Calculated surface energy, band gap and ionisation energy for films with (010) faces

The table lists surface energy, band gap and ionisation energy for 9 films with (010) faces, all calculated with PBEsol in GPAW.

```
crystal,crystal structure,film,surface energy (J/m²),band gap (eV),ionisation energy (eV)
GeSnO4(010),P2_1/c,9.3 Å,1.162,1.73,8.09
CaZnF4(010),Cmmm,14.1 Å,0.468,4.29,7.81
LiC(010),Immm,4.8 Å,0.855,3.39,5.97
B4PN3(010),Cm,5.4 Å,-0.496,2.54,5.71
Mg2Cd3Te3Se2(010),Cm,8.9 Å,0.340,1.83,5.64
PdSeS(010),Pca2_1,5.9 Å,0.396,0.83,5.30
Na2CdSnSe4(010),C2/m,6.0 Å,0.443,0.68,4.51
BaSnS2(010),P2_1/c,12.1 Å,0.234,1.73,3.77
Cs2Te(010),Pnma,8.6 Å,0.209,1.45,3.15
```

Of the crystals listed, GeSnO4(010) had the highest surface energy, 1.162 J/m², and B4PN3(010) the lowest surface energy, −0.496 J/m². In most pairs of crystals, the one with the higher surface energy also had the higher ionisation energy. Against this tendency, Na2CdSnSe4(010) had a higher surface energy than B4PN3(010) (0.443 J/m² and −0.496 J/m²) but a lower ionisation energy (4.51 eV and 5.71 eV).